This section collects heat capacity at 300 K, mean nearest-neighbour distance, bulk modulus and transverse speed of sound for 16 crystals of the Cu3Au type. All values are my own PBEsol results from Quantum ESPRESSO.

```
crystal  isobaric heat capacity at 300 K (J/(K·mol of atoms))  mean nearest-neighbour distance (Å)  bulk modulus (GPa)  transverse speed of sound (km/s)
Au3Pd                                                    25.3                                 2.85               182.5                              1.27
Ag3Pb                                                    26.4                                 3.01                88.4                              1.32
LaTl3                                                    26.0                                 3.38                55.3                              1.48
ZrHg3                                                    25.9                                 3.09               103.1                              1.53
Ag3Sn                                                    25.8                                 2.94               105.7                              1.65
LaY3                                                     25.8                                 3.56                38.8                              1.92
LiGa3                                                    24.9                                 2.82                56.3                              2.05
Pt3Ir                                                    25.6                                 2.75               314.8                              2.24
LiPt3                                                    23.5                                 2.70               215.4                              2.38
AlCu3                                                    24.0                                 2.57               154.0                              2.69
ScPd3                                                    24.7                                 2.79               169.7                              2.70
Al3Cu                                                    24.2                                 2.75               101.9                              3.11
TiPd3                                                    24.4                                 2.74               209.6                              3.12
ZrRh3                                                    24.6                                 2.76               239.6                              3.34
NbRh3                                                    24.2                                 2.72               283.9                              3.75
ScAl3                                                    22.8                                 2.88                91.5                              4.87
```

Crystals with a higher bulk modulus mostly have a smaller mean nearest-neighbour distance. The tendency does not hold for ZrRh3 and AlCu3. Although ZrRh3 has the higher bulk modulus, 239.6 GPa compared with 154.0 GPa, its mean nearest-neighbour distance of 2.76 Å is larger than the 2.57 Å of AlCu3.